**Crystals that contain platinum: elastic constant C44, formation energy and elastic constant C33**

Calculations with PBEsol in VASP supply the elastic constant C44, formation energy and elastic constant C33 of 6 crystals that contain platinum, which the following table sets side by side.

```
crystal           C44 (GPa)  formation energy (eV/atom)  C33 (GPa)
TaAlPt2 (P4/mmm)      132.2                      -0.808        276
PdPtSi (P-62m)        103.1                      -0.771        240
YCdPt (I4mm)           30.9                      -0.744        145
NbPtRh2 (P4/mmm)      185.3                      -0.623        440
AlCuPt (P3m1)          61.1                      -0.346        310
Pt3Ru3W2 (P-6m2)      158.7                      -0.194        632
```

- Crystals with a higher elastic constant C33 mostly have a higher formation energy as well.
- With an elastic constant C33 of 276 GPa, TaAlPt2 outranks YCdPt at 145 GPa. Its formation energy, however, comes out lower: -0.808 eV/atom for TaAlPt2 against -0.744 eV/atom for YCdPt.
- No crystal here has a formation energy above that of Pt3Ru3W2, -0.194 eV/atom, and none falls below that of TaAlPt2, -0.808 eV/atom.